# Table of minimum direct gap and effective hole mass, crystals of four elements

This table holds minimum direct gap and effective hole mass for 10 crystals of four elements, all calculated in VASP 6.6.1 at the PBE level. Structures were relaxed beforehand with PBEsol.

| crystal | minimum direct gap (eV) | hole mass (mₑ) |
|---|---|---|
| HfSiCO6 (P1) | 4.8 | 2.8 |
| CsLiTa2O6 (Pmm2) | 3.5 | 1.5 |
| Sc2GaInO6 (P-6m2) | 2.7 | 1.2 |
| Sr2HfSnO6 (P4/m) | 4.1 | 1.1 |
| ZnCdSiO4 (Imma) | 1.7 | 1.0 |
| Cs3RbI3Cl (R-3m) | 3.8 | 0.8 |
| CaZrAl2O6 (P4/mmm) | 2.5 | 0.8 |
| Sc2InBN4 (R-3m) | 2.0 | 0.7 |
| TiSnPb2O6 (P4/mmm) | 1.8 | 0.5 |
| Zn4TeSe2S (Pm) | 0.8 | 0.2 |

Minimum direct gap ranges from 0.8 eV for Zn4TeSe2S to 4.8 eV for HfSiCO6. A larger minimum direct gap generally goes with a larger effective hole mass, though not in every case. An exception: Sr2HfSnO6 has a larger minimum direct gap than CsLiTa2O6 (4.1 eV, 3.5 eV), while its effective hole mass of 1.1 mₑ is smaller than the 1.5 mₑ of CsLiTa2O6.